Crystals of two elements: maximum atomic spin moments

For 11 crystals of two elements, we compute the maximum atomic spin moments with HSEsol, using the unnamed code, and collect the results in the table below. For the geometry, we rely on a prior relaxation with PBEsol. We do not calculate the mean atomic mass. We take it from the formula of each crystal.

```
crystal,structure,max. spin moment of an atom (μB),mean atomic mass (u)
VO2,rutile,0.83,27.65
Mn3O4,I4_1/amd,4.00,32.69
Cu2F3,R-3c,0.42,36.82
Co4N,Pm-3m,1.97,49.95
Rh3O4,Fd-3m,1.78,53.25
FeGe,P2_13,2.43,64.24
Gd2O3,Ia-3,6.87,72.50
Gd2O3,P-3m1,6.84,72.50
Gd2O3,P-4m2,6.84,72.50
TbBi,rock salt,6.05,183.95
HoBi,rock salt,4.02,186.95
```

The maximum atomic spin moment ranges from 0.42 μB for Cu2F3 up to 6.87 μB for Gd2O3 (Ia-3). The maximum atomic spin moment and the mean atomic mass mostly rise together: a larger maximum atomic spin moment usually comes with a higher mean atomic mass. The trend breaks for Mn3O4 and Rh3O4. Although the maximum atomic spin moment of Mn3O4 is larger (4.00 μB, compared with 1.78 μB for Rh3O4), the mean atomic mass of Mn3O4 is lower (32.69 u, compared with 53.25 u). Mn3O4 and HoBi have nearly the same maximum atomic spin moment (4.00 μB and 4.02 μB), but their mean atomic masses differ clearly (32.69 u and 186.95 u).